For 8 crystals that contain iodine, the formation energy and minimum direct gap given below were obtained from PBE calculations performed in Quantum ESPRESSO. The column for mean atomic mass is derived from the formula and does not depend on the calculations.

| crystal | structure | formation energy (eV/atom) | mean atomic mass (u) | minimum direct gap (eV) |
|---|---|---|---|---|
| LiAu2SbI6 | P4/m | -0.113 | 128 | 0.2 |
| Cu2ICl | Pmc2_1 | -0.300 | 72 | 0.8 |
| In2Ag2IBr2Cl | P4mm | -0.528 | 96 | 1.8 |
| RbPb2IO6 | Fm-3m | -0.706 | 72 | 1.9 |
| AlI3O9 | P6_3 | -0.825 | 42 | 3.4 |
| CaMgAsI | Pmm2 | -0.922 | 67 | 1.4 |
| Li6IClO2 | P4/mmm | -1.680 | 24 | 4.3 |
| CsCaIBr2 | Pmma | -1.967 | 92 | 3.8 |

Among the entries, the highest formation energy belongs to LiAu2SbI6, at -0.113 eV/atom, and the lowest to CsCaIBr2, at -1.967 eV/atom. For the majority of entries, a higher formation energy is accompanied by a smaller minimum direct gap. Comparing RbPb2IO6 with CaMgAsI gives a counterexample. The formation energy of RbPb2IO6 (-0.706 eV/atom) exceeds that of CaMgAsI (-0.922 eV/atom), while the minimum direct gap of RbPb2IO6 (1.9 eV) is larger than that of CaMgAsI (1.4 eV).